We look at 18 crystals of space group Cmc2_1 that contain oxygen in this table. The columns hold the formation energy and Young's modulus. Every value was calculated with SevenNet 0.13.0 using SevenNet-l3i5.

```
crystal,formation energy (eV/atom),Young's modulus (GPa)
Li4TiS3O,-1.550,41.8
Li4ZrS3O,-1.602,43.6
Li4SnS3O,-1.210,46.7
Cu2SiO3,-1.454,47.2
MgZnCdS2O,-1.161,53.2
Si2As2O,-0.645,55.7
Si2P2O,-0.758,62.3
In4CO4,-0.940,68.5
Na2SiO3,-2.358,86.1
La2SeSO2,-2.641,88.5
SiAs2O5,-1.696,94.3
Ga4CO4,-1.332,116.2
Li2SiO3,-2.535,117.2
Ca2Nb2O7,-2.833,120.5
La2Hf2O7,-3.538,143.9
MgTiSnO5,-2.413,156.9
LaSbO4,-2.351,157.8
YTaO4,-3.184,158.6
```

For YTaO4 the Young's modulus is 158.6 GPa. No crystal in the table goes above that. For Li4TiS3O it is 41.8 GPa, and none goes below. Now compare formation energy and Young's modulus. Crystals with a higher formation energy mostly have a lower Young's modulus. This is a tendency, not a strict rule. The trend does not hold for every pair. Compare Si2P2O with Li4TiS3O. The formation energy of Si2P2O is -0.758 eV/atom, that of Li4TiS3O is -1.550 eV/atom. But the Young's modulus of Si2P2O is higher, at 62.3 GPa against 41.8 GPa. Compare Na2SiO3 and LaSbO4. Their formation energy is nearly the same: -2.358 eV/atom and -2.351 eV/atom. Their Young's modulus is clearly not: 86.1 GPa and 157.8 GPa. Compare two groups. Group one: the 5 crystals that contain sulfur, with a mean Young's modulus of 54.8 GPa. Group two: the rest, with 106.6 GPa.